# Band gap and mean nearest-neighbour distance in a set of single layers that contain chlorine

Calculations with PBEsol, performed in GPAW 26.7.0, provide the band gap and mean nearest-neighbour distance of the 9 single layers that contain chlorine tabulated below.

| crystal | band gap (eV) | mean nearest-neighbour distance (Å) |
|---|---|---|
| CuCl | 1.4 | 2.35 |
| Bi2BrCl5 | 3.3 | 2.73 |
| Mg2ZnCl6 | 4.9 | 2.47 |
| CuCl2 | 0.0 | 2.25 |
| Hf4BrN4Cl3 | 2.0 | 2.28 |
| HgGeBrCl5 | 2.2 | 2.37 |
| HfMoN2Cl2 | 0.0 | 2.26 |
| Hf4P2Se3SCl2 | 0.2 | 2.55 |
| VSbN2Cl2 | 0.0 | 2.23 |

In general, the band gap is larger where the mean nearest-neighbour distance is larger. Against this tendency, Hf4P2Se3SCl2 has a larger mean nearest-neighbour distance than Hf4BrN4Cl3 (2.55 Å and 2.28 Å) but a smaller band gap (0.2 eV and 2.0 eV). The mean nearest-neighbour distance ranges from 2.23 Å for VSbN2Cl2 to 2.73 Å for Bi2BrCl5.